**Values of Debye temperature, mean nearest-neighbour distance and elastic constant C33 in crystals of space group P-6m2**

Below you will find 12 crystals of space group P-6m2, each with its Debye temperature, mean nearest-neighbour distance and elastic constant C33 as calculated in VASP with PBEsol.

| crystal | elastic Debye temperature (K) | mean nearest-neighbour distance (Å) | C33 (GPa) |
|---|---|---|---|
| ScAlBi2O6 | 366.5 | 2.05 | 227.5 |
| CrMoCN | 897.1 | 2.06 | 873.1 |
| Zr2Mo3N5 | 668.1 | 2.19 | 688.0 |
| Al2NiCu | 492.5 | 2.48 | 286.8 |
| CuRu3 | 478.2 | 2.60 | 463.9 |
| Cu2SnBi | 233.5 | 2.61 | 144.1 |
| CuIr3 | 367.4 | 2.65 | 493.5 |
| Al3Ru3W2 | 356.2 | 2.66 | 425.7 |
| Au3Pd | 191.9 | 2.82 | 246.9 |
| CsZnAs | 219.6 | 2.89 | 52.0 |
| KSn2AsBr2 | 180.1 | 3.07 | 62.1 |
| KSr2AsI2 | 179.8 | 3.28 | 46.9 |

- As a rough guide, the crystals whose elastic constant C33 is higher are mostly also the ones whose Debye temperature is higher.
- Compare CuIr3 with Al2NiCu: the elastic constant C33 is 493.5 GPa for CuIr3 and 286.8 GPa for Al2NiCu, so CuIr3 has the higher elastic constant C33. Even so, its Debye temperature of 367.4 K is lower than the 492.5 K of Al2NiCu.
- Among the 3 crystals that contain arsenic, the Debye temperature averages 193.2 K, while the other crystals average 450.2 K.
- CrMoCN has the highest Debye temperature in the table, at 897.1 K. The lowest Debye temperature belongs to KSr2AsI2, at 179.8 K.